## Computed formation energy and density, crystals of two elements

We calculate the formation energy and density of 11 crystals of two elements with SevenNet-0, using SevenNet, and collect the results in the table below. The mean atomic mass is not a calculated result. It follows from the formula.

```
crystal,structure,formation energy (eV/atom),mean atomic mass (u),density (g/cm³)
K3P,P6_3/mmc,-0.2477,37,1.73
Al3In,Cu3Au type,0.1620,49,4.18
CuS2,Pnnm,-0.0961,43,4.29
MgTe,NiAs type,-0.8060,76,4.67
Co3Cu2,P-3m1,0.4731,61,7.93
Zr3Hg,Pm-3n,-0.1288,119,8.90
Fe3Pt,Cu3Au type,-0.1477,91,11.51
TaPd,CsCl type,-0.1879,144,13.97
TaN,P-62m,-0.9863,97,14.02
TiPt3,Cu3Au type,-0.8682,158,17.02
TaIr3,Cu3Au type,-0.6842,189,20.75
```

As a rule, where the mean atomic mass is higher, the density is higher too. The tendency does not hold for Al3In and CuS2. With 49 u against 43 u, Al3In has the higher mean atomic mass, yet its density (4.18 g/cm³) is lower than that of CuS2 (4.29 g/cm³). The density follows from two numbers: the mean atomic mass and the volume per atom. Dividing the first, in u, by the second, in Å³, and multiplying by 1.6605 yields g/cm³. At the top of the range for density stands TaIr3 with 20.75 g/cm³. At the bottom stands K3P with 1.73 g/cm³. Averaging the density gives 16.25 g/cm³ over the 3 crystals that contain tantalum and 7.53 g/cm³ over the others.